### Computed maximum atomic spin moments for crystals of two elements

The maximum atomic spin moments given here for 10 crystals of two elements are results of PBEsol calculations run in FLEUR. The structures were not relaxed with the method used here but with r2SCAN. The mean atomic mass is not a result of the calculations but follows from the formula.

\begin{tabular}{lrrr}
\hline
crystal & structure & max. spin moment of an atom (μB) & mean atomic mass (u) \\
\hline
MnO & wurtzite & 4.3 & 35.5 \\
CoO & rock salt & 2.6 & 37.5 \\
Cr5Te8 & C2/m & 3.1 & 98.5 \\
VO2 & P2\_1/c & 0.9 & 27.6 \\
FeTe & NiAs type & 2.3 & 91.7 \\
MnO & rock salt & 4.3 & 35.5 \\
VAg8 & I4/mmm & 2.5 & 101.5 \\
MoP2 & Pa-3 & 1.7 & 52.6 \\
MnSb & NiAs type & 3.5 & 88.3 \\
NiO & rock salt & 1.3 & 37.3 \\
\hline
\end{tabular}

In this set, the mean atomic mass does not follow the maximum atomic spin moment in any clear way. For the 3 crystals that contain manganese, the mean maximum atomic spin moment is 4.0 μB, against 2.1 μB for the rest.